# Calculated volume per atom and density of crystals that contain iridium

The table lists the volume per atom and density of 10 crystals that contain iridium, calculated with MACE-MPA-0+D3(BJ) in MACE. The mean atomic mass requires no calculation of the crystal. It follows from the formula alone.

```
crystal           volume per atom (Å³)  density (g/cm³)  mean atomic mass (u)
TaIrTe4 (Pmn2_1)                25.761             9.49                   147
IrSb3 (Im-3)                    25.067             9.23                   139
IrAs2 (P2_1/c)                  17.523            10.80                   114
ZrMnIrGe (F-43m)                15.353            11.11                   103
TiMnIrGe (F-43m)                13.435            11.36                    92
CoIrSi2 (P2_1)                  11.794            10.82                    77
CaIrS2O (Cmcm)                  16.005             6.48                    62
K4IrO4 (I4/m)                   17.982             4.23                    46
Na4IrRuO6 (C2)                  11.370             5.86                    40
Na4IrO4 (I4/m)                  13.178             4.87                    39
```

As a tendency, the mean atomic mass is higher in those crystals whose volume per atom is larger. K4IrO4 and ZrMnIrGe depart from this pattern. The volume per atom is larger for K4IrO4 (17.982 Å³) than for ZrMnIrGe (15.353 Å³), yet the mean atomic mass of K4IrO4, at 46 u, is lower than the 103 u found for ZrMnIrGe. Although the volume per atom of TiMnIrGe (13.435 Å³) is close to that of Na4IrO4 (13.178 Å³), their mean atomic masses differ clearly, at 92 u and 39 u.